All entries are calculated values: the Poisson's ratio, Grüneisen parameter and estimated Vickers hardness of 10 crystals of three elements, computed with PET-OMAD-S using UPET 0.3.1.

| crystal | structure | Poisson's ratio | Grüneisen parameter at 300 K | estimated Vickers hardness (GPa) |
|---|---|---|---|---|
| AlInP2 | R3m | 0.30 | 0.516 | 5.1 |
| GaAlAs2 | P3m1 | 0.28 | 0.313 | 5.4 |
| Al3BP4 | P-43m | 0.27 | 0.529 | 7.7 |
| Al3InAs4 | Pm | 0.28 | 0.634 | 4.9 |
| AlBN2 | Cm | 0.23 | 1.032 | 24.9 |
| Al2GaN3 | P3m1 | 0.26 | 0.777 | 16.5 |
| AlGa2Sb3 | P3m1 | 0.26 | 0.638 | 4.1 |
| Al3P2N | Cmc2_1 | 0.29 | 0.570 | 8.0 |
| Al2GaN3 | I-4m2 | 0.26 | 0.797 | 16.5 |
| Al3InP4 | P-4m2 | 0.29 | 0.460 | 5.7 |

The Grüneisen parameter ranges from 0.313 for GaAlAs2 to 1.032 for AlBN2. Poisson's ratio and Grüneisen parameter are negatively correlated in this set: crystals whose Poisson's ratio is higher mostly have a smaller Grüneisen parameter. One exception concerns AlInP2 and GaAlAs2. The Poisson's ratio is higher for AlInP2 (0.30) than for GaAlAs2 (0.28), whereas the Grüneisen parameter is larger for AlInP2 (0.516) than for GaAlAs2 (0.313). Separating the 4 crystals that contain nitrogen from the others gives mean Grüneisen parameters of 0.794 and 0.515, respectively.